This entry collects density, minimum direct gap and lattice parameter a of 13 crystals of space group F-43m that contain oxygen. We calculated everything with PBE, using CP2K.

```
crystal     density (g/cm³)  minimum direct gap (eV)  a (Å)
ZnWO4                   3.3                      5.1  8.589
HfGeO4                  3.4                      4.6  8.478
ZnSO4                   2.2                      4.0  7.894
TiSnO4                  2.3                      3.8  8.674
HfSnO4                  3.4                      3.8  8.936
BaSrHfSnO6              7.1                      3.5  8.333
CaZrHfPbO6              7.2                      3.0  8.270
BaSrTiSnO6              5.9                      2.6  8.175
NaLaHfTiO6              6.3                      2.3  7.983
LaTiAlSnO6              6.1                      2.2  7.766
BaSrZrPbO6              6.6                      2.0  8.552
KLaMgMoO6               5.2                      2.0  7.976
BaNaHfBiO6              7.2                      1.0  8.398
```

Of all crystals in the table, ZnWO4 has the largest minimum direct gap (5.1 eV) and BaNaHfBiO6 the smallest minimum direct gap (1.0 eV). Roughly speaking, density runs against minimum direct gap: a larger minimum direct gap mostly goes with a lower density. Compare BaSrHfSnO6 with KLaMgMoO6: minimum direct gap is 3.5 eV and 2.0 eV, density is 7.1 g/cm³ and 5.2 g/cm³. So BaSrHfSnO6 has the larger minimum direct gap but the higher density. The 3 crystals that contain lanthanum have a mean minimum direct gap of 2.2 eV. For the others the mean is 3.3 eV.